**Maximum atomic spin moment and work function of films with (001) faces: calculated values**

I ran PBEsol calculations in the unnamed code for 14 films with (001) faces, and the table gives their maximum atomic spin moment and work function.

| crystal | crystal structure | film | max. spin moment of an atom (μB) | work function (eV) |
|---|---|---|---|---|
| Sr2VO4(001) | I4/mmm | 6.3 Å | 0.541 | 1.80 |
| Co3B(001) | Pnma | 10.9 Å | 1.552 | 5.04 |
| FeCoMoB4(001) | – | 12 Å, Co at the surface | 0.739 | 5.18 |
| HfVSe4(001) | P2_1/c | 8.9 Å | 1.371 | 5.12 |
| LiCu2F5(001) | Cmcm | 9.7 Å | 0.714 | 7.39 |
| HfVO4(001) | P2_1 | 14.9 Å | 0.863 | 2.75 |
| FeSbTe(001) | P2_1/c | 5.9 Å | 2.031 | 4.34 |
| MnFeCo2(001) | – | 8 Å, Mn at the surface | 3.143 | 4.85 |
| TiAlCo4Cu2(001) | – | 8 Å, Ti at the surface | 1.117 | 4.62 |
| Mn2Fe3(001) | – | 13 Å, Mn at the surface | 3.281 | 4.09 |
| Ti2Co(001) | – | 10 Å, Ti at the surface | 0.000 | 4.24 |
| Co4Ru(001) | C2/m | 5.3 Å | 1.550 | 4.39 |
| TiCr2S4(001) | C2/m | 15.8 Å | 2.397 | 4.80 |
| AlCo(001) | C2/m | 11.6 Å | 0.528 | 4.45 |

The work function is largest for LiCu2F5(001) (7.39 eV) and smallest for Sr2VO4(001) (1.80 eV). Knowing the maximum atomic spin moment of a crystal in this set says little about its work function. Crystals that contain vanadium (3 of them) average 3.22 eV in work function, while the others average 4.85 eV.